### A table of minimum optical phonon frequency and density for crystals of space group C2/m that contain nickel

What we had here were 14 crystals of space group C2/m that contain nickel, and for each of them we calculated the minimum optical phonon frequency and density with PET-OMat-S, using UPET.

```
crystal    min. optical phonon at Γ (cm⁻¹)  density (g/cm³)
Al2NiAg                               98.2              6.3
CoNi6                                134.4              9.1
FeCoNi                               120.2              8.7
Ni7Pd                                125.5              9.4
Nb2NiSnO8                            125.3              4.8
Fe4Ni3                               −61.2              8.2
Co3Ni2                               192.0              9.0
NiRuSi4                               99.1              5.4
FeNiB8                               132.9              4.4
Ni3Sn4                                92.7              8.5
Fe5CoNi4                              99.7              8.5
Fe5Ni2                                85.4              8.2
Fe2Co2Ni                             106.8              8.5
Ni3Cu5Pt2                             78.6             11.9
```

Of all the crystals, Ni3Cu5Pt2 had the highest density, 11.9 g/cm³, and FeNiB8 had the lowest density, 4.4 g/cm³. Put side by side, minimum optical phonon frequency and density showed no clear relation for these crystals. For CoNi6 and FeNiB8 the minimum optical phonon frequency was practically the same (134.4 cm⁻¹ and 132.9 cm⁻¹), while the density was not, with 9.1 g/cm³ for CoNi6 and 4.4 g/cm³ for FeNiB8.

When we listed the phonon frequencies, we gave imaginary ones a minus sign. So a negative value in that table meant the structure was not stable in this form.